# Calculated band gap and formation energy of crystals of space group C2 that contain lead

Calculations with VASP at the PBEsol level have now been completed for 14 crystals of space group C2 that contain lead, and the table gives their band gap and formation energy. The column of mean atomic masses follows from each formula and needs no calculation.

| crystal | band gap (eV) | formation energy (eV/atom) | mean atomic mass (u) |
|---|---|---|---|
| FePdSnPb3 | 0.00 | 0.01 | 150.43 |
| FePdSn2Pb2 | 0.00 | −0.05 | 135.68 |
| In9Pb | 0.00 | 0.00 | 124.06 |
| Ge4SnPb | 0.00 | 0.18 | 102.74 |
| CrSiPb | 0.00 | 0.32 | 95.76 |
| Mg2Hg2Ge3PbAs8 | 0.00 | −0.06 | 92.14 |
| Ta2Pb3O8 | 2.89 | −2.06 | 85.50 |
| Nb2Pb3O8 | 2.91 | −2.02 | 71.95 |
| V2Pb3O8 | 2.71 | −1.96 | 65.50 |
| GePb2O6 | 0.28 | −1.12 | 64.78 |
| Pb2P2S7 | 1.60 | −0.37 | 63.71 |
| Pb3P2O8 | 3.62 | −1.96 | 62.43 |
| CdSi2PbO7 | 1.27 | −2.02 | 44.34 |
| Si2Ge3PbN8 | 1.30 | −0.24 | 42.38 |

No steady trend in band gap appears down the group in V2Pb3O8 2.71 eV, Nb2Pb3O8 2.91 eV, Ta2Pb3O8 2.89 eV. As a rule, a larger band gap goes along with a lower formation energy in this table. The trend does not hold for V2Pb3O8 and CdSi2PbO7. Although V2Pb3O8 has the larger band gap (2.71 eV against 1.27 eV), its formation energy is higher: −1.96 eV/atom against −2.02 eV/atom. On average, the band gap comes to 2.28 eV for the 6 crystals that contain oxygen, against 0.36 eV for the rest.